Films with (100) faces compared by ionisation energy and mean nearest-neighbour distance

The table covers 8 films with (100) faces. Each row gives ionisation energy and mean nearest-neighbour distance as calculated with PBEsol, using the unnamed code.

| crystal | crystal structure | film | ionisation energy (eV) | mean nearest-neighbour distance (Å) |
|---|---|---|---|---|
| Ba6Sr5Ca4S15(100) | – | 11 Å, Ca at the surface | 4.294 | 2.898 |
| GaInSb2(100) | Pmn2_1 | 8.9 Å | 4.596 | 2.686 |
| GaAlN2(100) | P-4m2 | 11.0 Å | 5.683 | 1.880 |
| Si3SnCl(100) | – | 13 Å, H-capped, Cl at the surface | 5.810 | 2.299 |
| ZrSe2(100) | P2_1/c | 6.4 Å | 5.126 | 2.612 |
| Hf2Ti2TeO7(100) | – | 12 Å, Te at the surface | 5.143 | 1.971 |
| ZnHgSe2(100) | – | 11 Å, Se at the surface | 5.483 | 2.450 |
| KLaTiO4(100) | P4/nmm | 7.6 Å | 4.612 | 2.085 |

On the whole, the mean nearest-neighbour distance falls as the ionisation energy rises: where the ionisation energy is higher, the mean nearest-neighbour distance tends to be smaller. Compare Si3SnCl(100) with Hf2Ti2TeO7(100). The ionisation energy is 5.810 eV for Si3SnCl(100) and 5.143 eV for Hf2Ti2TeO7(100). The mean nearest-neighbour distance is 2.299 Å and 1.971 Å. So Si3SnCl(100) has the higher ionisation energy and yet the larger mean nearest-neighbour distance. One more counterexample involves KLaTiO4(100) and ZnHgSe2(100). For KLaTiO4(100) the ionisation energy is 4.612 eV, and for ZnHgSe2(100) it is 5.483 eV, so ZnHgSe2(100) has the higher ionisation energy, but the mean nearest-neighbour distance of ZnHgSe2(100) (2.450 Å) is larger than that of KLaTiO4(100) (2.085 Å).